Band gap, static permittivity and refractive index of crystals that contain oxygen

This table gathers calculated values of band gap, static permittivity and refractive index for 6 crystals that contain oxygen. The calculations used PBEsol and were run in VASP.

```
crystal	band gap (eV)	static relative permittivity	long-wavelength refractive index
Ba2GeO4 (I4/mmm)	2.491	26	2.13
ZrTiGe2O8 (I-4)	2.679	26	2.40
ZrGeO4 (Cmmm)	1.345	24	2.22
Mg2SiGeO6 (C2/m)	3.621	17	1.91
HfSn3O8 (P2)	2.229	15	2.15
TiSnO4 (F-43m)	3.890	5	1.61
```

The refractive index and the band gap broadly move in opposite directions: where the refractive index is higher, the band gap is mostly smaller. The trend does not hold for ZrTiGe2O8 and HfSn3O8. Although ZrTiGe2O8 has the higher refractive index (2.40 versus 2.15), its band gap of 2.679 eV is larger than the 2.229 eV of HfSn3O8. Among these crystals, TiSnO4 has the largest band gap (3.890 eV) and ZrGeO4 the smallest (1.345 eV).